This table holds the volume per atom and minimum direct gap for 12 crystals that contain oxygen. None of it is measured: the numbers were computed with AM05, using VASP. We list the mean atomic mass for reference only, since it comes from the formula and not from the calculations.

| crystal | structure | mean atomic mass (u) | volume per atom (Å³) | minimum direct gap (eV) |
|---|---|---|---|---|
| BNO4 | I-4 | 14.80 | 8.1 | 6.577 |
| Al2SiGeO7 | Cm | 24.24 | 10.5 | 3.760 |
| AlCuO2 | R-3m | 30.63 | 9.9 | 2.597 |
| Zr2TiGeO8 | I-4 | 35.91 | 10.5 | 3.434 |
| LaYAl2O6 | Imm2 | 37.78 | 10.5 | 4.148 |
| HfSiGe2O8 | Cmmm | 39.99 | 9.8 | 2.203 |
| In2SiGeO7 | Cm | 40.21 | 12.5 | 2.523 |
| K2BaGeO4 | I-4 | 44.02 | 20.4 | 3.093 |
| Ga2CdO4 | I-4 | 45.12 | 14.5 | 1.885 |
| SnO2 | Pbcn | 50.24 | 12.0 | 1.274 |
| InPb2SbO6 | P4/mmm | 74.70 | 13.8 | 1.415 |
| Y2Te2O | P-6m2 | 89.80 | 26.9 | 0.785 |

No crystal in the table has a minimum direct gap above that of BNO4 (6.577 eV) or below that of Y2Te2O (0.785 eV). On the whole, the mean atomic mass goes down as the minimum direct gap goes up. Expect some exceptions.

Take LaYAl2O6 (minimum direct gap 4.148 eV, mean atomic mass 37.78 u) and AlCuO2 (minimum direct gap 2.597 eV, mean atomic mass 30.63 u). The first has the larger minimum direct gap, but its mean atomic mass is higher, which goes against the trend. We see the same kind of break with K2BaGeO4 and HfSiGe2O8 too. For minimum direct gap, K2BaGeO4 has 3.093 eV and HfSiGe2O8 has 2.203 eV, so the minimum direct gap of K2BaGeO4 is larger. For mean atomic mass, however, K2BaGeO4 has 44.02 u and HfSiGe2O8 has 39.99 u, which means the mean atomic mass of K2BaGeO4 is higher.